Computed values of maximum gap near the Fermi level, change in volume per atom, maximum atomic spin moment and distance to the site's neighbours for nitrogen-doped crystals

Listed here are the maximum gap near the Fermi level, change in volume per atom, maximum atomic spin moment and distance to the site's neighbours of 8 nitrogen-doped crystals, each value calculated with r2SCAN in the unnamed code.

| crystal | crystal structure | defect | max. gap near the Fermi level (eV) | change in volume (%) | max. spin moment of an atom (μB) | mean distance to neighbours (Å) |
|---|---|---|---|---|---|---|
| Li2PdO2 | Immm | N-doped, cell of 45 atoms | 1.0 | 0.5 | 0.434 | 2.0373 |
| Y2Ti2O7 | Fd-3m | N-doped, cell of 44 atoms | 1.6 | 0.6 | 0.588 | 1.9662 |
| CsIO3 | R3m | N-doped, cell of 45 atoms | 1.8 | 0.4 | 0.631 | 1.9108 |
| ZrHf3O8 | Pmm2 | N-doped, cell of 24 atoms | 2.8 | 0.8 | 0.575 | 2.0807 |
| BaBe3O4 | P-62c | N-doped, cell of 64 atoms | 3.4 | 0.4 | 0.547 | 1.7214 |
| Ca3SiO5 | R3m | N-doped, cell of 27 atoms | 3.8 | 0.8 | 0.515 | 1.7373 |
| SiO2 | rutile | N-doped, +1% biaxial strain in the (001) plane, cell of 24 atoms | 4.2 | 0.6 | 0.597 | 1.8210 |
| Mg2SiO4 | P-3m1 | N-doped, cell of 42 atoms | 4.6 | 0.7 | 0.480 | 1.6766 |

I find that a larger maximum gap near the Fermi level usually goes with a smaller distance to the site's neighbours here. The tendency does not hold for N-doped ZrHf3O8 and N-doped Y2Ti2O7. The maximum gap near the Fermi level of N-doped ZrHf3O8 is larger (2.8 eV against 1.6 eV), but its distance to the site's neighbours (2.0807 Å) is larger than that of N-doped Y2Ti2O7 (1.9662 Å).

The maximum gap near the Fermi level of N-doped Mg2SiO4, 4.6 eV, is the largest in the table, and that of N-doped Li2PdO2, 1.0 eV, is the smallest. A mean maximum gap near the Fermi level of 4.2 eV is found for the 3 crystals that contain silicon, against 2.1 eV for the remaining ones.